**Calculated densities of states near the Fermi level of crystals of four elements**

We calculated the densities of states near the Fermi level of 16 crystals of four elements with revPBE, using FLEUR, and the results are collected in the following table. The structures entering these calculations had been optimized with PBE. The mean atomic mass is not a calculated quantity but follows directly from the chemical formula.

```
crystal      structure  mean atomic mass (u)  DOS within 0.2 eV of the Fermi level (states/eV per atom)
Ti4ZnPbC2        P-6m2                    61                                                       0.48
CoNiSiGe          P2_1                    55                                                       0.47
NiPtSiGe        Pmc2_1                    89                                                       0.28
Ti3Ir3Si2Ge        P-6                    94                                                       0.73
AlGaAsN           P3m1                    46                                                       0.14
PdPt3Si3Ge          Pm                   106                                                       0.26
Ti2PdPtSi4          Pm                    64                                                       0.36
Sc4AlInFe2        Pmmm                    54                                                       0.37
Ti4VCN4            R3m                    31                                                       0.48
SiSnPbC           P3m1                    92                                                       0.31
Zr2TiWSi4           Pm                    66                                                       0.57
Ni2PdPtSi4          Pm                    66                                                       0.33
Li2IrOsO6          R-3                    49                                                       0.44
TaCr4CN4          P3m1                    46                                                       0.59
Hf2VMoSi4         Pmmm                    77                                                       0.81
Zr2NbCN2          Immm                    53                                                       0.35
```

The density of states near the Fermi level ranges from 0.14 states/eV per atom for AlGaAsN to 0.81 states/eV per atom for Hf2VMoSi4. The mean atomic mass and the density of states near the Fermi level appear to be unrelated in this table. The mean density of states near the Fermi level is 0.31 states/eV per atom for the 4 crystals that contain platinum and 0.48 states/eV per atom for the rest of the set.